### Mean nearest-neighbour distance and density of states near the Fermi level for a set of crystals that contain copper

This entry covers 12 crystals that contain copper. Their mean nearest-neighbour distance and density of states near the Fermi level were calculated with PBE+D3(BJ), using GPAW 26.7.0.

<table>
<tr><th>crystal</th><th>mean nearest-neighbour distance (Å)</th><th>DOS within 0.2 eV of the Fermi level (states/eV per atom)</th></tr>
<tr><td>CuS2 (Pnnm)</td><td>2.16</td><td>0.43</td></tr>
<tr><td>CuSe (wurtzite)</td><td>2.34</td><td>0.73</td></tr>
<tr><td>Al3Cu (P4/mmm)</td><td>2.64</td><td>0.29</td></tr>
<tr><td>CuBrCl (Cm)</td><td>2.33</td><td>0.73</td></tr>
<tr><td>CaCu2P2 (I4/mmm)</td><td>2.46</td><td>0.32</td></tr>
<tr><td>CuBiO2 (P4mm)</td><td>2.12</td><td>0.19</td></tr>
<tr><td>Cu2SnP2Cl2 (Fmm2)</td><td>2.34</td><td>0.33</td></tr>
<tr><td>GaCuS2 (P4/mmm)</td><td>2.47</td><td>0.38</td></tr>
<tr><td>CuCl2 (P2_1/c)</td><td>2.32</td><td>0.80</td></tr>
<tr><td>GaCuTeSe (P-3m1)</td><td>2.44</td><td>0.61</td></tr>
<tr><td>MgCuPCl (R3m)</td><td>2.37</td><td>0.27</td></tr>
<tr><td>LiLuCu2 (Heusler)</td><td>2.76</td><td>0.68</td></tr>
</table>

In this set, the mean nearest-neighbour distance does not follow the density of states near the Fermi level in any clear way. CuCl2 has the highest density of states near the Fermi level in the table, at 0.80 states/eV per atom. CuBiO2 has the lowest, at 0.19 states/eV per atom. The mean density of states near the Fermi level is 0.31 states/eV per atom for the 3 crystals that contain phosphorus. It is 0.54 states/eV per atom for the remaining ones.